**Properties of crystals of space group F-43m: elastic constant C12, volume per atom and formation energy**

This table collects calculated elastic constant C12, volume per atom and formation energy for 12 crystals of space group F-43m. All values come from MACE-MPA-0 calculations carried out in MACE.

```
crystal     C12 (GPa)  volume per atom (Å³)  formation energy (eV/atom)
TiNbCo4           165                  12.7                       −0.23
SiCO4             157                  13.5                       −1.84
TaVCo4            151                  12.3                       −0.12
Ni2CuAg           141                  13.0                        0.25
ErNi4Ag           109                  14.0                       −0.31
TiNbCu4           109                  13.9                        0.04
CuAgAuSn           94                  18.0                        0.04
KBaZrNbO6          82                  14.4                       −3.00
InCo4AuSe8         67                  20.1                       −0.31
LiYCu4             56                  15.6                       −0.19
Cr4AlCuTe8         43                  26.5                       −0.26
LiLu4AlTe8         25                  33.1                       −1.15
```

On the whole, the volume per atom is smaller where the elastic constant C12 is higher. The tendency does not hold for TiNbCo4 and TaVCo4. With an elastic constant C12 of 165 GPa, TiNbCo4 exceeds TaVCo4 (151 GPa), while its volume per atom of 12.7 Å³ is larger than the 12.3 Å³ of TaVCo4. The elastic constant C12 is highest for TiNbCo4 and lowest for LiLu4AlTe8, the two values being 165 GPa and 25 GPa.